This table collects 10 single layers. Their minimum direct gap, effective hole mass and mean nearest-neighbour distance were calculated with ABINIT 10.8.3 at the PBEsol level.

\begin{tabular}{lrrr}
\hline
crystal & minimum direct gap (eV) & hole mass (mₑ) & mean nearest-neighbour distance (Å) \\
\hline
PbI2 & 2.8 & 1.14 & 3.2156 \\
CaI2 & 4.4 & 0.54 & 3.1068 \\
CdI2 & 2.7 & 0.70 & 2.9740 \\
MgI2 & 4.1 & 0.57 & 2.9115 \\
PbCl2 & 3.6 & 1.83 & 2.8947 \\
MoTe2 & 1.2 & 0.68 & 2.7141 \\
SnS2 & 1.8 & 0.83 & 2.5711 \\
HfS2 & 2.0 & 0.24 & 2.5287 \\
MoSe2 & 1.6 & 0.64 & 2.5171 \\
AlSe & 2.6 & 2.54 & 2.4476 \\
\hline
\end{tabular}

There is a general trend in the table for the mean nearest-neighbour distance to be larger where the minimum direct gap is larger. One exception is AlSe. Its minimum direct gap is larger than that of MoTe2 (2.6 eV against 1.2 eV), yet its mean nearest-neighbour distance is smaller (2.4476 Å against 2.7141 Å).

The same happens with MgI2 and PbI2. Although MgI2 has a larger minimum direct gap than PbI2 (4.1 eV versus 2.8 eV), its mean nearest-neighbour distance of 2.9115 Å is smaller than that of PbI2, which is 3.2156 Å. The mean minimum direct gap is 3.5 eV for the 4 crystals that contain iodine and 2.1 eV for all the others. At the upper end of the minimum direct gap range is CaI2, with 4.4 eV. At the lower end is MoTe2, with 1.2 eV.